Results for films with (100) faces that contain tungsten: density of states near the Fermi level and work function

The table below lists the density of states near the Fermi level and work function of 15 films with (100) faces that contain tungsten, all calculated with LDA in SIESTA. The crystal structures had been relaxed with PBE before these calculations.

<table>
<tr><th>crystal</th><th>crystal structure</th><th>film</th><th>DOS within 0.2 eV of the Fermi level (states/eV per atom)</th><th>work function (eV)</th></tr>
<tr><td>Ru3W3Se2O10(100)</td><td>–</td><td>10 Å, Se at the surface</td><td>0.57</td><td>4.93</td></tr>
<tr><td>Ru3W3S2O10(100)</td><td>–</td><td>10 Å, S at the surface</td><td>0.45</td><td>5.07</td></tr>
<tr><td>MgW(100)</td><td>Cmmm</td><td>6.7 Å</td><td>0.96</td><td>3.30</td></tr>
<tr><td>WMoN2(100)</td><td>Imm2</td><td>7.2 Å</td><td>0.65</td><td>4.49</td></tr>
<tr><td>NbWMo(100)</td><td>Fmm2</td><td>6.4 Å</td><td>1.42</td><td>3.58</td></tr>
<tr><td>WMoSi4(100)</td><td>–</td><td>8 Å, Si at the surface</td><td>0.56</td><td>4.54</td></tr>
<tr><td>WMoSi2As2(100)</td><td>–</td><td>8 Å, As at the surface</td><td>0.73</td><td>4.90</td></tr>
<tr><td>Hf3WO8(100)</td><td>Cmmm</td><td>10.2 Å</td><td>0.66</td><td>4.77</td></tr>
<tr><td>RuWO4(100)</td><td>–</td><td>10 Å, O at the surface</td><td>0.66</td><td>5.88</td></tr>
<tr><td>Al2WMoSi2(100)</td><td>–</td><td>8 Å, Al at the surface</td><td>0.79</td><td>3.25</td></tr>
<tr><td>WSiGe(100)</td><td>I4mm</td><td>9.9 Å</td><td>0.56</td><td>4.83</td></tr>
<tr><td>VWMoSi2Ge(100)</td><td>–</td><td>8 Å, V at the surface</td><td>0.81</td><td>3.85</td></tr>
<tr><td>WMoSi2GeSn(100)</td><td>–</td><td>8 Å, Sn at the surface</td><td>0.58</td><td>4.48</td></tr>
<tr><td>HfWO4(100)</td><td>Pmn2_1</td><td>7.6 Å</td><td>0.29</td><td>3.03</td></tr>
<tr><td>HfWMoSi2Ge(100)</td><td>–</td><td>8 Å, Hf at the surface</td><td>0.65</td><td>3.08</td></tr>
</table>

The work function ranges from 3.03 eV for HfWO4(100) up to 5.88 eV for RuWO4(100). For these crystals, knowing the density of states near the Fermi level tells you little about the work function.